For 14 crystals of three elements, the densities were calculated with PBEsol using the unnamed plane-wave code. The results are tabulated below. Unlike the other columns, the mean atomic mass came from the formula rather than from the calculations.

```
crystal                mean atomic mass (u)  density (g/cm³)
LiMg14Sn (Amm2)                          29             2.18
Li2NiCl4 (Cmmm)                          31             2.83
MgZn2S3 (Cmc2_1)                         42             3.43
GeSn3O8 (P2/m)                           46             6.71
NbGaCl6 (R-3)                            47             2.98
Nb4MoN5 (R-3m)                           54             8.60
Ge2TeS (Pmmn)                            76             5.61
SrCa2La (P4/mmm)                         77             3.11
Zn2CdSe3 (I2_12_12_1)                    80             6.15
In2CoNi (P4/mmm)                         87             9.76
Rh3Sn2S2 (R-3m)                          87             8.35
GaRu6Sn (P-6m2)                          99            11.58
La6MgZn (P4/mmm)                        115             6.37
In3Ru2Pb (Pmmm)                         126             9.79
```

- The highest density in the table belonged to GaRu6Sn (11.58 g/cm³), the lowest to LiMg14Sn (2.18 g/cm³).
- Where the mean atomic mass was higher, the density was usually higher too.
- An exception appeared between SrCa2La and GeSn3O8. The mean atomic mass was 77 u for SrCa2La and 46 u for GeSn3O8, but the density was 3.11 g/cm³ and 6.71 g/cm³, so the density of SrCa2La was lower.
- The volume per atom was 40.88 Å³ for SrCa2La and 11.47 Å³ for GeSn3O8. Because density equals the mean atomic mass divided by the volume per atom, this difference made SrCa2La the less dense crystal despite its heavier atoms.
- The comparison of Zn2CdSe3 with Nb4MoN5 also went against the tendency: with the higher mean atomic mass of the two (80 u against 54 u), Zn2CdSe3 still had the lower density (6.15 g/cm³ against 8.60 g/cm³).
- Density is mean atomic mass divided by volume per atom. For Zn2CdSe3 the heavier atoms were outweighed by a larger volume per atom, 21.62 Å³ compared with 10.38 Å³ for Nb4MoN5, so Zn2CdSe3 was the less dense of the two.
- The mean density was 3.99 g/cm³ for the 3 crystals that contain magnesium and 6.86 g/cm³ for all other entries.